### Calculated electron affinity, minimum direct gap and ionisation energy for sheets that contain indium

Listed are 8 sheets that contain indium with their electron affinity, minimum direct gap and ionisation energy, as calculated with r2SCAN+rVV10 in VASP 6.6.1. The calculations use structures relaxed with PBE+D3(BJ).

```json
[
  {"crystal": "InAgI4", "form": "2 layers", "electron affinity (eV)": 4.98, "minimum direct gap (eV)": 1.0, "ionisation energy (eV)": 5.8},
  {"crystal": "InClO", "form": "single layer", "electron affinity (eV)": 4.81, "minimum direct gap (eV)": 3.5, "ionisation energy (eV)": 8.0},
  {"crystal": "InBrO", "form": "2 layers", "electron affinity (eV)": 4.80, "minimum direct gap (eV)": 2.8, "ionisation energy (eV)": 7.6},
  {"crystal": "InS", "form": "parallel, S over S", "electron affinity (eV)": 4.50, "minimum direct gap (eV)": 2.0, "ionisation energy (eV)": 6.5},
  {"crystal": "In2TeSe", "form": "2 layers", "electron affinity (eV)": 4.27, "minimum direct gap (eV)": 1.2, "ionisation energy (eV)": 5.4},
  {"crystal": "InTe", "form": "parallel, Te over In", "electron affinity (eV)": 4.00, "minimum direct gap (eV)": 1.4, "ionisation energy (eV)": 5.3},
  {"crystal": "GaInTe2", "form": "single layer", "electron affinity (eV)": 3.87, "minimum direct gap (eV)": 1.8, "ionisation energy (eV)": 5.7},
  {"crystal": "Ga2InSe2S", "form": "single layer", "electron affinity (eV)": 3.86, "minimum direct gap (eV)": 2.5, "ionisation energy (eV)": 6.2}
]
```

InClO has the largest minimum direct gap in the table, 3.5 eV. The smallest minimum direct gap, 1.0 eV, belongs to InAgI4. A higher ionisation energy generally goes with a larger minimum direct gap in this set. Against this tendency, InAgI4 has a higher ionisation energy than InTe (5.8 eV against 5.3 eV) and still a smaller minimum direct gap (1.0 eV against 1.4 eV). Separating the 3 crystals that contain tellurium gives a mean minimum direct gap of 1.5 eV for them and 2.4 eV for the rest.